For 6 crystals that contain tungsten, volume per atom and Fermi velocity were computed with Quantum ESPRESSO 7.5 at the RPBE level and are collected below.

| crystal | volume per atom (Å³) | mean Fermi velocity (×10⁵ m/s) |
|---|---|---|
| VWN2 (P-6m2) | 9.66 | 4.105 |
| WMoN2 (P-6m2) | 10.40 | 5.931 |
| WN (WC type) | 10.47 | 6.811 |
| WC (wurtzite) | 12.83 | 3.324 |
| WSi (WC type) | 15.20 | 4.831 |
| WGe (WC type) | 16.36 | 4.727 |

We see no systematic dependence of volume per atom on Fermi velocity here. The largest volume per atom in the table belongs to WGe (16.36 Å³), the smallest to VWN2 (9.66 Å³).